# Computed values of change in volume per atom, distance to the site's neighbours and substitution energy, iron-doped crystals that contain rhodium

We ran PET-OMat-S calculations in UPET for 6 iron-doped crystals that contain rhodium. The table gives the resulting change in volume per atom, distance to the site's neighbours and substitution energy for each of them.

| crystal | crystal structure | defect | change in volume (%) | mean distance to neighbours (Å) | substitution energy (eV) |
|---|---|---|---|---|---|
| CoRh | WC type | Fe-doped, cell of 36 atoms | 0.3 | 2.6353 | -0.094 |
| Rh3Si2 | P-3m1 | Fe-doped, cell of 30 atoms | -0.9 | 2.6423 | 1.228 |
| MgRh6As4 | P-6m2 | Fe-doped, cell of 33 atoms | -0.8 | 2.3792 | 0.856 |
| CrRh3 | Cu3Au type | Fe-doped, cell of 32 atoms | -0.5 | 2.6746 | 0.368 |
| Zr2Rh | I4/mcm | Fe-doped, cell of 24 atoms | -0.8 | 2.7504 | 1.185 |
| Rh | fcc | Fe-doped, cell of 27 atoms | -0.7 | 2.6696 | -0.112 |

The largest change in volume per atom in the table belongs to Fe-doped CoRh, with 0.3 %, and the smallest to Fe-doped Rh3Si2, with -0.9 %. On the whole, a higher substitution energy tends to come with a smaller change in volume per atom. An exception: Fe-doped CoRh has a substitution energy of -0.094 eV and Fe-doped Rh one of -0.112 eV, so the substitution energy of Fe-doped CoRh is higher. Even so, the change in volume per atom of Fe-doped CoRh (0.3 %) is larger than that of Fe-doped Rh (-0.7 %).

All defects here are neutral. Their energies refer to atoms exchanged with the pure elements.